### Computed band gap, transverse speed of sound and mean nearest-neighbour distance of crystals of two elements

For 11 crystals of two elements we computed the band gap, transverse speed of sound and mean nearest-neighbour distance at the PBE+rVV10L level in VASP. The results are given in the following table.

| crystal | band gap (eV) | transverse speed of sound (km/s) | mean nearest-neighbour distance (Å) |
|---|---|---|---|
| CdTe (wurtzite) | 0.6 | 1.47 | 2.8449 |
| CdSe (wurtzite) | 0.5 | 1.58 | 2.6678 |
| CdS (wurtzite) | 1.1 | 1.85 | 2.5525 |
| InSb (zinc blende) | 0.0 | 1.87 | 2.8551 |
| InAs (rock salt) | 0.0 | 1.98 | 2.8605 |
| InAs (zinc blende) | 0.0 | 2.14 | 2.6660 |
| GaSb (zinc blende) | 0.0 | 2.28 | 2.6770 |
| GaAs (zinc blende) | 0.2 | 2.81 | 2.4780 |
| GaP (zinc blende) | 1.6 | 3.55 | 2.3744 |
| GaN (zinc blende) | 1.6 | 4.15 | 1.9636 |
| TiN (rock salt) | 0.0 | 5.95 | 2.1195 |

Of all the crystals listed, TiN has the highest transverse speed of sound at 5.95 km/s, while CdTe has the lowest at 1.47 km/s. On the whole, the mean nearest-neighbour distance goes down as the transverse speed of sound goes up: where the transverse speed of sound is higher, the mean nearest-neighbour distance is mostly smaller. For InAs (rock salt) against CdSe it works the other way: the higher transverse speed of sound belongs to InAs (rock salt) (1.98 km/s against 1.58 km/s), but the mean nearest-neighbour distance of InAs (rock salt) is larger (2.8605 Å against 2.6678 Å). Going down the group in the series CdS 1.85 km/s, CdSe 1.58 km/s, CdTe 1.47 km/s, the transverse speed of sound decreases at every step.